This table covers 6 crystals with the half-Heusler structure that contain bismuth. For each one it gives the lattice parameter a, density and minimum direct gap. We calculated these with rSCAN, using GPAW 26.7.0.

```
crystal,a (Å),density (g/cm³),minimum direct gap (eV)
LuNiBi,6.350,11.48,0.5
HfRhBi,6.386,12.51,0.6
NbFeBi,6.044,10.76,1.5
ScNiBi,6.208,8.68,1.2
VFeBi,5.894,10.24,1.2
YNiBi,6.445,8.85,1.0
```

The largest minimum direct gap belongs to NbFeBi, with 1.5 eV. The smallest minimum direct gap belongs to LuNiBi, with 0.5 eV. The minimum direct gap and the lattice parameter a tend to move in opposite directions. A crystal with a larger minimum direct gap usually has a smaller lattice parameter a. An exception is YNiBi. Its minimum direct gap is larger than that of LuNiBi, at 1.0 eV against 0.5 eV. Its lattice parameter a is larger, though, at 6.445 Å against 6.350 Å.